Each of the 13 films that contain calcium below was calculated with HSE06@PBE in GPAW, and the table gives the resulting band gap and electron affinity. Before these calculations, the structures had been relaxed with PBE.

```
crystal          crystal structure    film  band gap (eV)  electron affinity (eV)
CaHF(110)             half-Heusler   9.7 Å            4.9                   0.785
CaF2(010)                     Pnma   7.3 Å            8.7                   1.131
Ca2ClF3(11-20)                 R3m   7.8 Å            6.5                   1.240
CaSeO3(110)                   Pnma   7.8 Å            5.6                   1.499
Ca2NCl(11-20)                P-3m1   7.2 Å            1.8                   1.541
CaClF(11-20)              P6_3/mmc   3.9 Å            7.3                   1.938
SrCaBr4(11-20)                R-3m   5.2 Å            5.0                   2.031
SrCaGe(001)                   Pnma   9.2 Å            0.4                   2.288
CaMgGe(110)           half-Heusler  14.4 Å            1.1                   2.780
Ca4LiGaAs4(010)                 Cm   8.5 Å            1.0                   3.143
Ca2PbO4(010)                  Pbam   5.0 Å            3.0                   3.152
CaCd2As2(11-20)              P-3m1   4.5 Å            1.6                   3.478
CaPbB4C4(100)                 I422  10.8 Å            1.0                   3.810
```

The electron affinity is largest for CaPbB4C4(100) (3.810 eV) and smallest for CaHF(110) (0.785 eV). The band gap and the electron affinity tend to run against each other. A larger band gap usually comes with a smaller electron affinity. One case against the tendency: CaClF(11-20) has a band gap of 7.3 eV and CaHF(110) one of 4.9 eV, but the electron affinity of CaClF(11-20) (1.938 eV) is larger than that of CaHF(110) (0.785 eV). Taking only the 4 crystals that contain fluorine, the mean electron affinity comes to 1.274 eV, against 2.636 eV for the remaining ones.